The table below lists the formation energy and density of states near the Fermi level of 15 crystals that contain ruthenium, all of which I calculated with PBEsol in VASP.

| crystal | structure | formation energy (eV/atom) | DOS within 0.2 eV of the Fermi level (states/eV per atom) |
|---|---|---|---|
| IrRu3 | P-6m2 | -0.0296 | 0.75 |
| TaRu3 | P6_3/mmc | -0.1635 | 1.27 |
| Ta2Co3PtRu2 | C2/m | -0.2928 | 0.98 |
| ScRuBi2O6 | R3 | -1.7119 | 0.42 |
| CuRuTeSe | R3m | 0.0937 | 0.49 |
| CoNiRu | Cm | 0.1477 | 1.30 |
| NbAl2Ru3 | P4/mmm | -0.5944 | 0.40 |
| Ru6SiGe2 | P-6 | -0.0792 | 0.79 |
| Ta3Ru5W2 | P4/mmm | -0.0868 | 1.01 |
| NiRuSi | P-62m | -0.4024 | 1.10 |
| RuBi2 | Pnnm | 0.1025 | 0.25 |
| IrRu3Ge4 | R3 | -0.2815 | 0.70 |
| RuWN2 | P6_3/mmc | -0.0553 | 0.71 |
| La2FeRuSi2 | P-4m2 | -0.7021 | 0.82 |
| RuW | R-3m | 0.1565 | 0.92 |

At the top of the range for density of states near the Fermi level is CoNiRu with 1.30 states/eV per atom, and at the bottom is RuBi2 with 0.25 states/eV per atom. As far as this table shows, the formation energy does not follow the density of states near the Fermi level in any obvious way.